For 12 crystals that contain dysprosium the calculated maximum atomic spin moment and mean nearest-neighbour distance are given below. The calculations used PBEsol and were run in VASP. The mean atomic mass column comes from the formulas, not from the calculations.

| crystal | structure | max. spin moment of an atom (μB) | mean atomic mass (u) | mean nearest-neighbour distance (Å) |
|---|---|---|---|---|
| LaDyAl2O6 | R32 | 4.825 | 45 | 1.98 |
| NaDyPd6O8 | Pm-3 | 4.777 | 60 | 2.08 |
| Dy2TaNbO8 | P2 | 4.845 | 61 | 1.98 |
| DyTaO4 | P2/c | 4.843 | 68 | 1.98 |
| DyMg2 | P6_3/mmc | 4.630 | 70 | 3.22 |
| DyAl2 | cubic Laves | 4.706 | 72 | 2.90 |
| DyFeNi4 | P-6m2 | 4.664 | 76 | 2.46 |
| DyGa5Co | P4/mmm | 4.636 | 81 | 2.58 |
| DyAl | CsCl type | 4.649 | 95 | 3.08 |
| DyRh3C | Pm-3m | 4.761 | 97 | 2.23 |
| LiDyPd4 | F-43m | 4.657 | 99 | 2.78 |
| DyAs | rock salt | 4.762 | 119 | 2.86 |

On the whole, the mean nearest-neighbour distance falls as the maximum atomic spin moment rises: where the maximum atomic spin moment is larger, the mean nearest-neighbour distance is mostly smaller. The tendency does not hold for DyAl2 and DyGa5Co. Although DyAl2 has the larger maximum atomic spin moment, 4.706 μB compared with 4.636 μB, its mean nearest-neighbour distance of 2.90 Å is larger than the 2.58 Å of DyGa5Co.

Whether all of these crystals can be made is not something these calculations can tell. Some exist only on paper.